## Table of band gaps for crystals of space group R3c

The table below lists the band gaps of 10 crystals of space group R3c, calculated with rSCAN in VASP. Structural relaxation was done separately with PBE, and the relaxed structures were used as input. The column with the mean atomic mass is derived from the formula, not from the calculated results.

| crystal | mean atomic mass (u) | band gap (eV) |
|---|---|---|
| ScInO3 | 41.55 | 3.2 |
| AlInO3 | 37.96 | 2.9 |
| NaTaO3 | 50.39 | 3.1 |
| Zr3PC | 63.33 | 0.0 |
| LiNbO3 | 29.57 | 3.9 |
| AlGaO3 | 28.94 | 4.3 |
| GaInO3 | 46.51 | 2.1 |
| LiTaO3 | 47.18 | 4.1 |
| ScAlO3 | 23.99 | 5.2 |
| NaNbO3 | 32.78 | 3.2 |

The smallest band gap is obtained for Zr3PC (0.0 eV) and the largest band gap for ScAlO3 (5.2 eV). Where a crystal has a larger band gap than another, its mean atomic mass is in most cases lower. An exception is found for LiTaO3 and AlInO3: LiTaO3 has the larger band gap of the two (4.1 eV against 2.9 eV), yet its mean atomic mass is higher (47.18 u against 37.96 u). The 3 crystals that contain aluminium have a mean band gap of 4.1 eV. For the remaining crystals it is 2.8 eV.